Crystals that contain manganese and their elastic constant C44, minimum optical phonon frequency and maximum zone-centre phonon frequency without LO shift

We calculated the elastic constant C44, minimum optical phonon frequency and maximum zone-centre phonon frequency without LO shift of 8 crystals that contain manganese. The method was PET-OMat-S. The calculations ran in UPET.

```
crystal      structure  C44 (GPa)  min. optical phonon at Γ (cm⁻¹)  max. phonon at Γ, no LO shift (cm⁻¹)
Mn3FePt12       P4/mmm        100                               45                                201.97
Mn4P             Pm-3m          1                             -129                                532.82
TiMn2Mo        Heusler         79                              217                                273.89
MnFe5Co2Pt2     P4/mmm        105                               51                                263.07
MnFe2Pt5        I4/mmm        106                               71                                222.86
Ba2TaMnO6       P4/mmm         85                               69                                668.82
MnNi5Pt6        P4/mmm        115                               38                                264.69
MnCo3Ni            R3m         87                               92                                269.45
```

As a rule, a higher maximum zone-centre phonon frequency without LO shift goes with a lower elastic constant C44 in this table. Compare MnNi5Pt6 with Mn3FePt12. MnNi5Pt6 has a maximum zone-centre phonon frequency without LO shift of 264.69 cm⁻¹, Mn3FePt12 one of 201.97 cm⁻¹. Still, MnNi5Pt6 has a higher elastic constant C44, with 115 GPa against 100 GPa. 4 crystals in the table contain platinum. Their mean elastic constant C44 is 106 GPa. The mean for the others is 63 GPa. Check the phonon table for negative frequencies. Each one stands for an imaginary frequency. Their presence means that this form of the structure is not stable.